### Table of formation energy, density and volume per atom for crystals that contain tellurium

Listed here are 14 crystals that contain tellurium with their formation energy, density and volume per atom. The values come from calculations with PBEsol, run in GPAW. The mean atomic mass is not a calculated result. It follows from the chemical formula. As with all calculations of this kind, the results do not show whether each crystal can be made, and some exist only on paper.

```
crystal             mean atomic mass (u)  formation energy (eV/atom)  density (g/cm³)  volume per atom (Å³)
Sc2BeP2Te (P-6m2)                   48.1                      -0.767             3.40                23.447
LiAlTe2 (R3m)                       72.3                      -0.552             4.10                29.283
Zn4TeSe2S (P3m1)                    72.4                      -0.602             5.26                22.863
Ga2Te2Se (Cc)                       94.7                      -0.364             5.43                28.942
Zn3TeSe2 (P6_3mc)                   80.3                      -0.550             5.52                24.147
Zn3HgTeS3 (Cm)                      77.6                      -0.511             5.69                22.639
Cu6TeSe3S2 (P3m1)                   67.5                      -0.104             5.93                18.913
Ga2In2TeSe3 (Fmm2)                  91.7                      -0.409             5.95                25.576
MgHgTe10 (C2/m)                    125.1                      -0.033             6.60                31.471
TiPbTeO2 (P4mm)                     82.9                      -1.641             7.21                19.098
AgTe3 (R3m)                        122.7                       0.069             7.60                26.791
InMo3Te3 (P6_3/m)                  112.2                      -0.233             7.66                24.330
SnPb5TeSe5 (P3m1)                  139.8                      -0.483             8.09                28.692
Pb3Te2S (I4/mmm)                   151.5                      -0.380             8.17                30.784
```

A higher mean atomic mass goes, on the whole, with a larger volume per atom. Compared with LiAlTe2, InMo3Te3 has a higher mean atomic mass, 112.2 u against 72.3 u. Even so, its volume per atom of 24.330 Å³ is smaller than that of LiAlTe2, 29.283 Å³. Another exception is formed by TiPbTeO2 and Sc2BeP2Te, since TiPbTeO2 combines the higher mean atomic mass (82.9 u, versus 48.1 u for Sc2BeP2Te) with a volume per atom that is smaller (19.098 Å³, versus 23.447 Å³). In this set the volume per atom is largest for MgHgTe10 (31.471 Å³) and smallest for Cu6TeSe3S2 (18.913 Å³).